## Table of volume per atom and density, crystals that contain cadmium

Calculations with Stillinger-Weber in LAMMPS were carried out for 7 crystals that contain cadmium. The table gives the resulting volume per atom and density. Unlike the other columns, the mean atomic mass is not obtained from the calculations but from the composition.

| crystal | structure | volume per atom (Å³) | density (g/cm³) | mean atomic mass (u) |
|---|---|---|---|---|
| Cd4Te2SeS | P-42m | 29.9 | 5.66 | 102 |
| ZnCd3HgS5 | Cm | 23.8 | 5.33 | 76 |
| Zn3CdTeSe3 | Cm | 25.3 | 5.51 | 84 |
| Zn3Cd5Se4S4 | Cm | 24.2 | 5.15 | 75 |
| Cd3TeSe2 | I-4m2 | 29.7 | 5.81 | 104 |
| CdHg3Te3Se | R3m | 32.3 | 7.56 | 147 |
| Zn2CdSe3 | Cmc2_1 | 24.3 | 5.46 | 80 |

In most cases, a crystal with a larger volume per atom also has a higher mean atomic mass. Comparing Cd4Te2SeS with Cd3TeSe2 gives a counterexample. The volume per atom is larger for Cd4Te2SeS (29.9 Å³ against 29.7 Å³), while the mean atomic mass is lower (102 u against 104 u). CdHg3Te3Se shows the largest volume per atom, 32.3 Å³, whereas ZnCd3HgS5 shows the smallest, 23.8 Å³.